### Crystals of three elements: calculated Debye temperature, bulk modulus and Young's modulus

This table contains 13 crystals of three elements. Their Debye temperature, bulk modulus and Young's modulus were computed in UPET with PET-MAD-S 1.6.

```
crystal   structure  elastic Debye temperature (K)  bulk modulus (GPa)  Young's modulus (GPa)
Pb2SeS        Fd-3m                          194.6                  52                   63.7
Ge2PbTe3      P-3m1                          218.3                  44                   71.1
Ga4Sb3As      P-43m                          264.8                  52                   79.1
ZnGeSe2        R-3m                          286.2                  70                   86.2
ScInN2        P-4m2                          417.6                 135                  131.8
Nb6SnPb        Pm-3                          305.7                 139                  152.3
Si2GeC        P-4m2                          583.2                 124                  184.8
Hf3Ge3N8       Imm2                          474.9                 182                  236.9
ZrTaB2         R-3m                          502.4                 176                  291.7
TaVC           P3m1                          470.8                 223                  300.2
WMoC           P3m1                          446.0                 289                  327.5
InAlN2         R-3m                          671.3                 225                  333.9
Ta3W3C5          Cm                          461.1                 313                  386.9
```

For Ta3W3C5 a bulk modulus of 313 GPa was obtained, the highest in the set, and for Ge2PbTe3 one of 44 GPa, the lowest. Crystals with a higher bulk modulus tend to have a higher Young's modulus as well. An exception is found in Pb2SeS and Ge2PbTe3: the bulk modulus of Pb2SeS is higher (52 GPa against 44 GPa), yet its Young's modulus is lower (63.7 GPa against 71.1 GPa). The mean bulk modulus is 237 GPa for the 4 crystals that contain carbon and 119 GPa for all others.